## A table of electron affinity, ionisation energy and minimum direct gap for films that contain tin

The table lists the electron affinity, ionisation energy and minimum direct gap of 9 films that contain tin, which I calculated with TPSS in VASP. All structures come from an earlier relaxation with PBE.

```
crystal,crystal structure,film,electron affinity (eV),ionisation energy (eV),minimum direct gap (eV)
SnO2(110),–,"7 Å, Sn at the surface",5.2,6.814,1.8
SnS2(001),Fd-3m,13.2 Å,5.1,6.037,1.0
Hf2Sn3O10(110),–,"7 Å, Hf at the surface",4.2,6.072,1.9
Zr2SnO6(010),–,"8 Å, Sn at the surface",4.0,5.864,1.9
Ge2SnTe3(010),Cm,8.6 Å,4.0,4.735,0.9
SiSn(100),Pmma,"10.5 Å, H-capped",3.6,4.558,1.1
SnPb2S3(010),P2_1/m,4.2 Å,3.1,4.786,1.8
SrSnN2(100),P4/nmm,4.0 Å,2.9,3.417,0.7
SnC(11-20),wurtzite,"3.6 Å, H-capped",1.7,5.467,4.1
```

In general, where the electron affinity is larger, the ionisation energy tends to be higher too. Compared with SnC(11-20), SiSn(100) has a larger electron affinity (3.6 eV against 1.7 eV) and still an ionisation energy that is lower (4.558 eV against 5.467 eV). Split by whether they contain oxygen, the crystals give mean ionisation energies of 6.250 eV (the 3 that do) and 4.833 eV (the rest).